Crystals of space group P2/m that contain molybdenum: computed lattice parameter c and density

Calculations with r2SCAN in GPAW were carried out for 9 crystals of space group P2/m that contain molybdenum, and the resulting lattice parameter c and density are collected in the table. The column with the mean atomic mass is derived from the formula, not from the calculated results.

```
crystal    c (Å)  density (g/cm³)  mean atomic mass (u)
TaWMo2    5.2976            14.22                 139.2
NbW2Mo    5.2872            14.17                 139.1
W3Mo5     5.4629            13.56                 128.9
WMo3      5.2328            12.43                 117.9
TiTaMo4   7.7095            10.55                 102.1
NbMo      7.8505             9.38                  94.4
W3MoSi8   7.8597             8.96                  72.7
ZrWMo2N4  5.7623            10.34                  65.4
VW2MoSi8  7.8224             7.70                  61.6
```

Lattice parameter c and density run roughly against each other: the crystals with a larger lattice parameter c mostly have a lower density. Exceptions exist, such as TaWMo2 compared with WMo3. The lattice parameter c of TaWMo2 (5.2976 Å) is larger than that of WMo3 (5.2328 Å), but its density (14.22 g/cm³) is higher than 12.43 g/cm³. In terms of lattice parameter c, W3MoSi8 comes out on top with 7.8597 Å, and WMo3 at the bottom with 5.2328 Å.